**The minimum direct gaps of crystals of space group P2/c**

Below are calculated values for 19 crystals of space group P2/c. The table gives the minimum direct gaps, computed with HSE06@PBE in GPAW. The structures used here were relaxed with PBE before these calculations were made. The mean atomic mass is not a result of the calculations. It follows from the formula.

| crystal | minimum direct gap (eV) | mean atomic mass (u) |
|---|---|---|
| LuNbO4 | 5.6 | 55 |
| HfSnO4 | 4.9 | 60 |
| ZrGeO4 | 5.2 | 38 |
| LuTaO4 | 6.4 | 70 |
| YTaO4 | 6.3 | 56 |
| NbInO4 | 5.1 | 45 |
| YNbO4 | 5.8 | 41 |
| Zn2SO4 | 4.1 | 32 |
| SiGeO4 | 4.7 | 27 |
| MgWO4 | 5.1 | 45 |
| LaTaO4 | 6.1 | 64 |
| ZnWO4 | 4.7 | 52 |
| ZrHfO4 | 6.1 | 56 |
| NaSbSe2 | 1.3 | 76 |
| ZnTeO4 | 2.5 | 43 |
| KSbSe2 | 1.9 | 80 |
| Cd2SO4 | 3.3 | 46 |
| NbBiO4 | 3.8 | 61 |
| TaAlO4 | 5.7 | 45 |

The data give no clear trend between the mean atomic mass and the minimum direct gap. Of the crystals in the table, 4 contain tantalum. They average 6.1 eV in minimum direct gap. The remaining crystals average 4.3 eV.